# Data for crystals that contain boron: volume per atom, band gap and density

The table lists the volume per atom, band gap and density of 16 crystals that contain boron, calculated with AM05 in Quantum ESPRESSO 7.5. Mean atomic masses are derived from the formulas, not from the calculations.

```
crystal            volume per atom (Å³)  band gap (eV)  mean atomic mass (u)  density (g/cm³)
BN (wurtzite)                      5.87          5.019                  12.4            3.509
BN (zinc blende)                   5.85          4.321                  12.4            3.523
BP (zinc blende)                  11.57          1.095                  20.9            2.998
B3PN2 (I-4m2)                      7.58          1.079                  15.2            3.336
BP (wurtzite)                     11.51          0.833                  20.9            3.014
AlBP2 (P-4m2)                     15.76          0.517                  24.9            2.627
GaB2P3 (Imm2)                     14.02          0.362                  30.7            3.637
In2BP3 (I-4m2)                    20.18          0.217                  55.6            4.572
GaInBP3 (P3m1)                    18.90          0.187                  48.0            4.222
CaB6 (Pm-3m)                      10.02          0.000                  15.0            2.485
MoB2 (P6/mmm)                      8.59          0.000                  39.2            7.579
Zr2RuB (P6_3/mmc)                 15.90          0.000                  73.6            7.685
Sc3InB (Pm-3m)                    19.96          0.000                  52.1            4.335
InBPN (P3m1)                      13.64          0.000                  42.7            5.193
InBAsN (P3m1)                     14.74          0.000                  53.6            6.043
InBSbN (P3m1)                     17.03          0.000                  65.3            6.372
```

Mean band gap: 1.736 eV for the 6 crystals that contain nitrogen, 0.321 eV for the rest. Crystals with a larger band gap tend to have a lower mean atomic mass.

The trend does not hold for GaB2P3 relative to CaB6: band gap 0.362 eV against 0.000 eV, mean atomic mass 30.7 u against 15.0 u. The crystal with the larger band gap thus has the higher mean atomic mass. A further exception is In2BP3. Its band gap of 0.217 eV is larger than the 0.000 eV of MoB2, yet its mean atomic mass of 55.6 u is higher than the 39.2 u of MoB2. AM05 usually gives band gaps smaller than those measured. Whether each of these crystals can actually be made is not determined by such calculations, and some are known only on paper.